Below are 9 crystals of three elements with their density and mean nearest-neighbour distance. All values come from PET-MAD-S 1.6 calculations run in UPET.

| crystal | density (g/cm³) | mean nearest-neighbour distance (Å) |
|---|---|---|
| TaVSe5 (Pm) | 5.3 | 2.4087 |
| HfNbN2 (Pmmn) | 11.2 | 2.2279 |
| NbWSi4 (I4_1/amd) | 7.8 | 2.6391 |
| Ca4P2O (I4/mmm) | 2.6 | 2.5249 |
| Si2Ge3Sn (Imm2) | 4.6 | 2.4356 |
| Sn3Se2S (I4/mmm) | 5.7 | 2.9481 |
| WMoS6 (P4/mmm) | 3.9 | 2.3260 |
| PdPtSi (Amm2) | 12.7 | 2.4461 |
| Ge2SnS3 (Immm) | 4.6 | 2.7135 |

Of all entries, Sn3Se2S reaches the largest mean nearest-neighbour distance with 2.9481 Å, while HfNbN2 stays at 2.2279 Å, the smallest value listed. Knowing the mean nearest-neighbour distance of a crystal in this table says little about its density. Si2Ge3Sn and PdPtSi are almost equal in mean nearest-neighbour distance, 2.4356 Å and 2.4461 Å, while the density is 4.6 g/cm³ for Si2Ge3Sn and 12.7 g/cm³ for PdPtSi.